The calculations used revTPSS as implemented in VASP 6.6.1. They were carried out for 14 crystals that contain gallium. The table gives the resulting minimum direct gaps. Structures were not relaxed in this step. They had been relaxed beforehand with PBE. Mean atomic masses come from the formulas alone. No calculation was needed for them.

```
crystal           minimum direct gap (eV)  mean atomic mass (u)
AlGa2B3N6 (P3m1)                      2.6                  23.6
GaAl3N4 (P3m1)                        3.0                  25.8
ZnAlGaO4 (R3m)                        1.8                  32.3
Al2GaInO6 (Cm)                        2.7                  33.5
GaFeO3 (R-3)                          1.2                  34.7
AlGa2N3 (Imm2)                        2.2                  34.7
AlGa2P3 (Imm2)                        2.0                  43.2
Al2Ga3InP6 (Cm)                       1.6                  47.0
LaGaO3 (R-3c)                         3.6                  51.3
Ga3InP4 (R3m)                         1.0                  56.0
AgGaS2 (I-42d)                        1.0                  60.4
GaInP2 (Pmn2_1)                       0.9                  61.6
Ga5As3P2 (I-4m2)                      0.8                  63.5
Al2GaInSe6 (Cm)                       0.9                  71.2
```

Sorted by minimum direct gap, the table starts with Ga5As3P2 at 0.8 eV. It ends with LaGaO3 at 3.6 eV. The mean atomic mass and the minimum direct gap tend to move in opposite directions. This holds for most entries. LaGaO3 does not fit this pattern when set beside ZnAlGaO4. Its mean atomic mass is higher, 51.3 u against 32.3 u. Its minimum direct gap is larger, 3.6 eV against 1.8 eV.